Calculated distance to the site's neighbours and change in volume per atom for point defects in crystals that contain sulfur

The table lists the distance to the site's neighbours and change in volume per atom of 6 point defects in crystals that contain sulfur, calculated with MACE-MPA-0 in MACE.

```
crystal	crystal structure	defect	mean distance to neighbours (Å)	change in volume (%)
CdPbTeS	R3m	25% As	3.03	-2.6
ZnCdSeS	P3m1	N-doped, −1% biaxial strain in the (0001) plane, cell of 36 atoms	2.14	-1.2
WSn3S8	R-3m	8.33% In	2.66	-0.1
ZnS	P6_3mc	4.17% P	2.30	0.3
Zn2SeS	P3m1	11.1% I, +1% biaxial strain in the (0001) plane	2.79	1.0
ZnAg2SiS4	Pc	Sb-doped, cell of 32 atoms	2.61	2.1
```

The change in volume per atom ranges from −2.6 % for CdPbTeS with 25% As to 2.1 % for Sb-doped ZnAg2SiS4. The change in volume per atom does not follow the distance to the site's neighbours in any clear way here.